Calculated layer spacing, minimum direct gap and ionisation energy of sheets that contain tungsten

For 6 sheets that contain tungsten, the layer spacing, minimum direct gap and ionisation energy were calculated with r2SCAN+D3(BJ) in the unnamed plane-wave code. The values are given below.

```
crystal       form  layer spacing (Å)  minimum direct gap (eV)  ionisation energy (eV)
WMoO4     5 layers              4.991                    1.631                     6.4
Cu2WS4    3 layers              5.186                    1.812                     5.9
HfW2O8    2 layers              5.942                    4.367                     9.4
WMoSe2S2  5 layers              6.395                    1.470                     5.2
WSeS      4 layers              6.430                    1.642                     5.1
WMoTe2S2  2 layers              6.909                    1.165                     5.1
```

Crystals with a larger layer spacing mostly have a lower ionisation energy. Against the tendency, the ionisation energy of HfW2O8 is higher than that of WMoO4 (9.4 eV against 6.4 eV), although HfW2O8 has the larger layer spacing (5.942 Å against 4.991 Å).